Calculations with PET-OMAD-S in UPET provided the mean nearest-neighbour distance and density of 18 crystals that contain molybdenum, which are listed in the table below. Unlike the other columns, the mean atomic mass is obtained from the formula rather than from the calculations.

| crystal | mean atomic mass (u) | mean nearest-neighbour distance (Å) | density (g/cm³) |
|---|---|---|---|
| W3Mo (Immm) | 162 | 2.725 | 17.216 |
| W3Mo2 (I4/mmm) | 149 | 2.721 | 15.869 |
| NbW2Mo (P2/m) | 139 | 2.740 | 14.438 |
| TaMo (P4/nmm) | 138 | 2.741 | 14.018 |
| WMo3 (Pmma) | 118 | 2.714 | 12.691 |
| Mo3Sb2 (R-3m) | 106 | 2.733 | 9.276 |
| BaMoSe4 (I4_1/a) | 92 | 2.472 | 4.992 |
| WMo3N2 (P-4m2) | 83 | 2.083 | 11.712 |
| MoGe2 (Pnma) | 80 | 2.576 | 8.648 |
| Nb3Al2Mo3 (R32) | 78 | 2.582 | 8.107 |
| Mo2SbS2 (P2_1/m) | 76 | 2.445 | 6.827 |
| WMoSi3Ge (P4mm) | 73 | 2.596 | 8.817 |
| WMo2Si5Ge (Cm) | 65 | 2.595 | 8.014 |
| MoP (rock salt) | 63 | 2.450 | 7.167 |
| NbMoN2 (P-6m2) | 54 | 2.181 | 8.773 |
| MoS3 (Imma) | 48 | 2.254 | 4.313 |
| TiMoC2 (P3m1) | 42 | 2.050 | 5.974 |
| MoTe2O9 (P-3m1) | 41 | 1.914 | 4.746 |

- With 2.741 Å, the mean nearest-neighbour distance of TaMo is the largest in the table. That of MoTe2O9, 1.914 Å, is the smallest.
- For most pairs of crystals, the one with the higher mean atomic mass also has the larger mean nearest-neighbour distance.
- The trend does not hold for WMo3N2 and WMo2Si5Ge. Although the mean atomic mass of WMo3N2 is higher, at 83 u compared with 65 u, its mean nearest-neighbour distance is smaller: 2.083 Å against 2.595 Å.